Minimum direct gaps of crystals that contain zinc

For 16 crystals that contain zinc, the minimum direct gaps were calculated with VASP 6.6.1 at the rSCAN level and are given in the table. Structural relaxation had been carried out beforehand with PBEsol. The mean atomic mass depends only on the formula and is therefore not a calculated result.

```
crystal      structure  mean atomic mass (u)  minimum direct gap (eV)
Sc2ZnSiO6        P-6m2                    28                     0.89
Mg3Zn2S5          Immm                    36                     1.86
MgZn4CdO6           C2                    41                     1.23
MgZnCdO3        Cmc2_1                    42                     1.45
CaZn2P2          P-3m1                    47                     1.49
ZnS           wurtzite                    49                     2.85
MgZn2CdS4           Pm                    49                     2.41
YZnPO             R-3m                    50                     1.68
Zn3Cd2Se5          R3m                    82                     1.28
Zn2TeSe           P3m1                    84                     1.04
MgZnTe2           P3m1                    86                     1.84
MgZn4CdTe6          C2                    97                     1.84
MgZn2CdTe4          Pm                    97                     1.57
MgZn2Cd2Te5       Imm2                   102                     1.64
Ba2ZnSb2          Ibam                   117                     0.67
HgZnTe2          P-4m2                   130                     0.53
```

The largest minimum direct gap in the table is that of ZnS, 2.85 eV, and the smallest is that of HgZnTe2, 0.53 eV. No clear relation between the minimum direct gap and the mean atomic mass can be seen in this table.

Mg3Zn2S5 and MgZnTe2 differ little in minimum direct gap (1.86 eV against 1.84 eV) but clearly in mean atomic mass (36 u against 86 u). The mean minimum direct gap is 2.37 eV for the 3 crystals that contain sulfur and 1.32 eV for all other crystals in the table.